Calculated values of density of states near the Fermi level, distance to the site's neighbours and change in volume per atom for 7 point defects in crystals that contain tellurium follow. Method: rVV10. Program: unnamed code.

\begin{tabular}{lrrrrr}
\hline
crystal & crystal structure & defect & DOS within 0.4 eV of the Fermi level (states/eV per atom) & mean distance to neighbours (Å) & change in volume (\%) \\
\hline
ReMo3Te8 & Pmm2 & 12.5\% Sb & 0.540 & 2.79 & -1.94 \\
ZrSnTe4 & P-3m1 & Al-doped, cell of 24 atoms & 0.454 & 2.84 & -1.85 \\
Hf2TeSeS2 & P3m1 & Zr-doped, cell of 24 atoms & 0.215 & 2.67 & 0.14 \\
Pt5Te2Se8 & P-3m1 & Br-doped, cell of 45 atoms & 0.343 & 2.79 & 0.75 \\
Hf3Te2 & I4/mmm & 25\% S & 0.545 & 2.70 & -4.00 \\
Ge2Sb2Te5 & P-3m1 & Cr-doped, cell of 36 atoms & 0.249 & 2.86 & -1.51 \\
Ga2GeSb2Te7 & P3m1 & Ti-doped, cell of 48 atoms & 0.423 & 2.84 & 0.40 \\
\hline
\end{tabular}

Where the density of states near the Fermi level is higher, the change in volume per atom is usually smaller. Compare Br-doped Pt5Te2Se8 and Zr-doped Hf2TeSeS2: density of states near the Fermi level 0.343 states/eV per atom against 0.215 states/eV per atom, change in volume per atom 0.75 % against 0.14 %. Despite the higher density of states near the Fermi level, Br-doped Pt5Te2Se8 has the larger change in volume per atom. Ti-doped Ga2GeSb2Te7 and Cr-doped Ge2Sb2Te5 also go against the tendency. The density of states near the Fermi level of Ti-doped Ga2GeSb2Te7 is higher (0.423 states/eV per atom vs. 0.249 states/eV per atom), but its change in volume per atom (0.40 %) is larger than that of Cr-doped Ge2Sb2Te5 (-1.51 %). Br-doped Pt5Te2Se8 has the largest change in volume per atom in the table (0.75 %), and Hf3Te2 with 25% S has the smallest change in volume per atom (-4.00 %).